Listed here are 8 crystals of space group P-3m1 that contain selenium together with their band gap, effective electron mass and mean nearest-neighbour distance. The values were computed with r2SCAN+D3(BJ) in VASP 6.6.1.

| crystal | band gap (eV) | electron mass (mₑ) | mean nearest-neighbour distance (Å) |
|---|---|---|---|
| Bi4P2Se3 | 0.510 | 0.13 | 2.85 |
| Bi4Sb2Se3 | 0.586 | 0.09 | 2.97 |
| MoTeSe | 0.573 | 0.59 | 2.60 |
| TiSn3Se4S4 | 0.501 | 0.55 | 2.60 |
| GaInSe2 | 0.940 | 0.13 | 2.56 |
| Bi4As2Se3 | 0.511 | 0.11 | 2.89 |
| In2Se2S | 0.511 | 0.28 | 2.67 |
| Zr3Se4S2 | 0.584 | 0.54 | 2.65 |

In general, the mean nearest-neighbour distance is smaller where the effective electron mass is larger. Against the tendency, Zr3Se4S2 shows a larger effective electron mass than GaInSe2 (0.54 mₑ against 0.13 mₑ) together with a larger mean nearest-neighbour distance (2.65 Å against 2.56 Å). The effective electron mass drops at each step of the series Bi4P2Se3 0.13 mₑ, Bi4As2Se3 0.11 mₑ, Bi4Sb2Se3 0.09 mₑ, in which one element descends its group. Among these crystals the effective electron mass is largest for MoTeSe (0.59 mₑ) and smallest for Bi4Sb2Se3 (0.09 mₑ). The mean effective electron mass is 0.11 mₑ among the 3 crystals that contain bismuth and 0.42 mₑ among the remainder.